## Basal-plane Drude plasma energy, product of resistivity and mean free path and minimum optical phonon frequency computed for crystals that contain calcium

For 13 crystals that contain calcium, the table gives the basal-plane Drude plasma energy, product of resistivity and mean free path and minimum optical phonon frequency as calculated in the unnamed code at the PBEsol level.

| crystal | structure | basal-plane Drude plasma energy (eV) | resistivity × mean free path (×10⁻¹⁶ Ω m²) | min. optical phonon at Γ (cm⁻¹) |
|---|---|---|---|---|
| CaSi2 | R-3m | 2.170 | 37.28 | 170 |
| CaGe2Sn2 | P-3m1 | 4.753 | 22.59 | 73 |
| CaAl2Ga2 | P-3m1 | 5.548 | 13.70 | 103 |
| CaPd5 | P6/mmm | 4.676 | 8.91 | 51 |
| Ca2N | R-3m | 3.225 | 31.48 | 171 |
| CaGaC | P4/nmm | 4.895 | 11.62 | 38 |
| CaGaO | P4/nmm | 7.283 | 15.66 | −152 |
| CaSi2 | I4_1/amd | 4.407 | 21.68 | 115 |
| CaPd2P2 | I4/mmm | 4.452 | 12.94 | 80 |
| CaSn2Sb2 | P-3m1 | 3.795 | 22.88 | 34 |
| CaZn3Ga | I4mm | 6.535 | 9.91 | 69 |
| CaCuO2 | P4/mmm | 5.315 | 18.27 | 115 |
| CaCu2Sb2 | P-3m1 | 4.205 | 18.54 | 30 |

CaGaO has the highest basal-plane Drude plasma energy in the table, 7.283 eV, and CaSi2 (R-3m) has the lowest basal-plane Drude plasma energy, 2.170 eV. Crystals with a larger product of resistivity and mean free path mostly have a lower basal-plane Drude plasma energy. CaGaO and CaPd5 run counter to this tendency. The product of resistivity and mean free path of CaGaO (15.66 ×10⁻¹⁶ Ω m²) exceeds that of CaPd5 (8.91 ×10⁻¹⁶ Ω m²), whereas the basal-plane Drude plasma energy of CaGaO (7.283 eV) is higher than that of CaPd5 (4.676 eV). For the 4 entries that contain gallium, the mean basal-plane Drude plasma energy comes to 6.065 eV. The other entries average 4.111 eV. In this table, imaginary frequencies carry a negative sign. Any such value indicates that the structure is not stable in its present form.